### Mean nearest-neighbour distance and formation energy calculated for crystals that contain sulfur

Listed here are 11 crystals that contain sulfur together with their mean nearest-neighbour distance and formation energy, which were obtained from PET-OMat-S calculations in UPET.

| crystal | structure | mean nearest-neighbour distance (Å) | formation energy (eV/atom) |
|---|---|---|---|
| Zn4As2S | P4/mmm | 2.565 | 0.0214 |
| CoPd3Te2SeS | P3m1 | 2.613 | -0.2176 |
| FeAsS | P2_1/c | 2.255 | -0.4496 |
| ZnPb3S4 | R-3m | 2.854 | -0.4904 |
| HfSn3S8 | R-3m | 2.584 | -0.6391 |
| Cd5SeS4 | I-4m2 | 2.585 | -0.6397 |
| Al9In3S14 | Pm | 2.423 | -0.7604 |
| MgCdS2 | P4/mmm | 2.692 | -0.9457 |
| NaLiZnS2 | I-4m2 | 2.567 | -1.0317 |
| LiGaS2 | Pna2_1 | 2.330 | -1.0378 |
| LuS | rock salt | 2.689 | -1.8740 |

At the upper end of the range of formation energy lies Zn4As2S with 0.0214 eV/atom, and at the lower end LuS with -1.8740 eV/atom. Comparing the mean nearest-neighbour distance with the formation energy across the table reveals no systematic trend. Despite nearly equal mean nearest-neighbour distance (2.565 Å for Zn4As2S, 2.567 Å for NaLiZnS2), these two crystals differ clearly in formation energy (0.0214 eV/atom and -1.0317 eV/atom).